The table lists the minimum direct gaps of 19 crystals that contain nitrogen, which we calculate with HSE06@PBE in GPAW 26.7.0. We first relax all structures with PBE+D3(BJ) and then run the calculations on them. We compute the mean atomic mass from the formula rather than from the simulations.

\begin{tabular}{lrrr}
\hline
crystal & structure & mean atomic mass (u) & minimum direct gap (eV) \\
\hline
HfBrN & Pmmn & 90.80 & 3.330 \\
ZrBrN & Pmmn & 61.71 & 3.105 \\
Zr2BrN2Cl & Pmm2 & 54.30 & 3.124 \\
GaN & P6\_3mc & 41.87 & 2.352 \\
BSbN2 & R3 & 40.15 & 3.561 \\
LiYNCl & R3m & 36.33 & 4.777 \\
Al2GaBN4 & Pmm2 & 23.82 & 3.845 \\
InB5N6 & P-62m & 21.08 & 4.670 \\
Al2B4AsN5 & Amm2 & 20.18 & 1.412 \\
B4AsN3 & P-6m2 & 20.02 & 0.390 \\
AlB3P2N2 & Cm & 18.67 & 2.892 \\
AlB5P3N3 & C2 & 18.00 & 2.622 \\
B2PN & Cmm2 & 16.65 & 1.800 \\
B2PN & C2/m & 16.65 & 1.632 \\
AlBN2 & P3m1 & 16.45 & 3.048 \\
AlB5N6 & R32 & 13.76 & 5.217 \\
AlB5N6 & P-62m & 13.76 & 5.235 \\
AlB7N8 & Pmm2 & 13.42 & 4.200 \\
LiH2N & Fddd & 5.74 & 4.962 \\
\hline
\end{tabular}

We find no clear connection between the minimum direct gap and the mean atomic mass here.